# Results for chlorine-doped crystals: distance to the site's neighbours, change in volume per atom and substitution energy

This table collects distance to the site's neighbours, change in volume per atom and substitution energy for 8 chlorine-doped crystals, all obtained from r2SCAN calculations in VASP.

| crystal | crystal structure | defect | mean distance to neighbours (Å) | change in volume (%) | substitution energy (eV) |
|---|---|---|---|---|---|
| Cd3Hg3Te4S2 | Pm | Cl-doped, cell of 24 atoms | 2.98 | 0.10 | -0.49 |
| ZrSiS | P4/nmm | Cl-doped, cell of 24 atoms | 2.77 | 0.61 | 0.75 |
| PtS | P4_2/mmc | Cl-doped, cell of 32 atoms | 2.42 | 0.89 | 1.72 |
| Nb2CN | P-6m2 | Cl-doped, cell of 48 atoms | 2.38 | 1.46 | 0.42 |
| Zr2SnC | P6_3/mmc | Cl-doped, cell of 32 atoms | 2.51 | 1.61 | 1.68 |
| CsOs2O6 | Fd-3m | Cl-doped, cell of 36 atoms | 2.45 | 2.36 | 0.89 |
| RuO2 | P4_2/mnm | Cl-doped, cell of 24 atoms | 2.22 | 4.06 | 2.49 |
| ZrB2 | P6/mmm | Cl-doped, cell of 24 atoms | 2.62 | 7.23 | 7.12 |

The substitution energy is highest for Cl-doped ZrB2, at 7.12 eV, and lowest for Cl-doped Cd3Hg3Te4S2, at -0.49 eV. The change in volume per atom and the substitution energy tend to rise together. Where the change in volume per atom is larger, the substitution energy is mostly higher. The tendency does not hold for Cl-doped CsOs2O6 and Cl-doped PtS. Although Cl-doped CsOs2O6 has the larger change in volume per atom, 2.36 % against 0.89 %, its substitution energy of 0.89 eV is lower than the 1.72 eV of Cl-doped PtS. Mean substitution energy: 3.18 eV for the 3 crystals that contain zirconium, 1.01 eV for the rest. Conventions: neutral defects, atoms exchanged with the pure elements.